**Density, mean nearest-neighbour distance and elastic constant C11 of crystals of two elements**

We calculated the density, mean nearest-neighbour distance and elastic constant C11 of 13 crystals of two elements with vdW-DF-C09, using SIESTA. The results are listed below.

| crystal | density (g/cm³) | mean nearest-neighbour distance (Å) | C11 (GPa) |
|---|---|---|---|
| Li3Bi (Fm-3m) | 5.0 | 2.909 | 43.2 |
| VAu3 (Cu3Au type) | 15.8 | 2.881 | 174.0 |
| AgBr (rock salt) | 6.8 | 2.839 | 101.9 |
| Li3Sb (Fm-3m) | 3.4 | 2.836 | 49.6 |
| PtTe2 (CdI2 type) | 10.0 | 2.721 | 144.1 |
| Ni3Pt (Cu3Au type) | 13.1 | 2.550 | 319.6 |
| HfS2 (CdI2 type) | 6.3 | 2.536 | 153.1 |
| MoS2 (P6_3/mmc) | 5.1 | 2.408 | 236.8 |
| In2O (Pn-3m) | 6.1 | 2.212 | 61.5 |
| In2O3 (P-3m1) | 7.4 | 2.175 | 264.3 |
| CuO (rock salt) | 7.2 | 2.093 | 281.3 |
| IrO2 (Pa-3) | 12.9 | 1.993 | 497.6 |
| NaN3 (R-3m) | 1.9 | 1.525 | 35.0 |

There is a tendency for the elastic constant C11 to be higher when the density is higher. The tendency does not hold for VAu3 and CuO. Although VAu3 has a higher density (15.8 g/cm³ against 7.2 g/cm³), its elastic constant C11 of 174.0 GPa is lower than the 281.3 GPa of CuO. Averaged over the 4 crystals that contain oxygen, the elastic constant C11 is 276.2 GPa. For the rest it is 139.7 GPa.